### Calculated values of distance to the site's neighbours and maximum gap near the Fermi level across zinc-doped crystals

We compute the distance to the site's neighbours and maximum gap near the Fermi level of 6 zinc-doped crystals with PBEsol, using VASP 6.6.1, and collect the results in the table below.

```
crystal,crystal structure,defect,mean distance to neighbours (Å),max. gap near the Fermi level (eV)
CuI,wurtzite,"Zn-doped, cell of 36 atoms",2.806,0.9
MgCd5TeSe5,Cm,"Zn-doped, cell of 36 atoms",2.478,0.6
Al3SbAs2,I-4m2,"Zn-doped, cell of 30 atoms",2.465,1.0
GaInP2,R3m,"Zn-doped, cell of 28 atoms",2.336,0.8
MgO,rock salt,"Zn-doped, cell of 32 atoms",2.132,4.2
Al2GaInN4,P3m1,"Zn-doped, cell of 32 atoms",2.021,1.4
```

A larger distance to the site's neighbours mostly goes with a smaller maximum gap near the Fermi level in this set. Zn-doped CuI and Zn-doped MgCd5TeSe5 illustrate a departure: the distance to the site's neighbours is 2.806 Å for Zn-doped CuI and 2.478 Å for Zn-doped MgCd5TeSe5, but the maximum gap near the Fermi level of Zn-doped CuI (0.9 eV) is larger than that of Zn-doped MgCd5TeSe5 (0.6 eV). The largest distance to the site's neighbours belongs to Zn-doped CuI (2.806 Å) and the smallest distance to the site's neighbours to Zn-doped Al2GaInN4 (2.021 Å).